## Table of formation energy and band gap, crystals that contain oxygen

This table covers 7 crystals that contain oxygen. The columns give formation energy and band gap, calculated with PBE in GPAW. The column for mean atomic mass is not a result of the calculations. It is taken from the formula.

| crystal | structure | mean atomic mass (u) | formation energy (eV/atom) | band gap (eV) |
|---|---|---|---|---|
| TaAsO5 | P4/nmm | 48.0 | -1.95 | 3.49 |
| BaTiSnPbO6 | P4/nmm | 60.7 | -2.21 | 2.82 |
| Sr2HfTiO6 | P4/m | 49.8 | -3.20 | 2.42 |
| HfSi2SnO8 | Pmmm | 40.1 | -2.29 | 1.76 |
| TiGe3O8 | Pmmm | 32.8 | -1.94 | 1.16 |
| BaGeO3 | cubic perovskite | 51.6 | -2.04 | 0.00 |
| Ba2HfReO6 | P4/mmm | 73.5 | -2.62 | 0.00 |

The mean atomic mass varies without clear relation to the band gap. For the 3 crystals that contain barium, the band gap averages 0.94 eV. For the remaining crystals it averages 2.21 eV. The band gaps here come from PBE. Such band gaps are usually smaller than measured ones.